**Formation energy and mean nearest-neighbour distance of crystals of three elements**

The table lists the formation energy and mean nearest-neighbour distance of 12 crystals of three elements. The values were calculated with rev-vdW-DF2 in CP2K.

```
crystal	structure	formation energy (eV/atom)	mean nearest-neighbour distance (Å)
LiBS2	I-42d	-0.926	2.0581
Si2SnC	Cm	0.351	2.0973
ZrHf4N5	Immm	-2.058	2.2455
InPt2As	Pmn2_1	-0.314	2.6105
WSiGe	I4mm	-0.013	2.6438
NbSnSe4	C2/m	-0.508	2.6521
TaNbW2	Cmm2	-0.035	2.7447
PdPtTe4	P2_1/c	-0.275	2.7695
Sr2AlPd2	Fdd2	-0.683	2.8056
HgCdTe2	Ima2	-0.342	2.8678
Cd2TeS	P4/mmm	-0.383	2.9199
GeBi2Te4	R3m	-0.203	3.0725
```

The mean nearest-neighbour distance ranges from 2.0581 Å for LiBS2 to 3.0725 Å for GeBi2Te4. In this table, the mean nearest-neighbour distance and the formation energy show no clear relation. LiBS2 and Si2SnC have nearly the same mean nearest-neighbour distance, 2.0581 Å and 2.0973 Å. Their formation energy differs clearly, at -0.926 eV/atom and 0.351 eV/atom.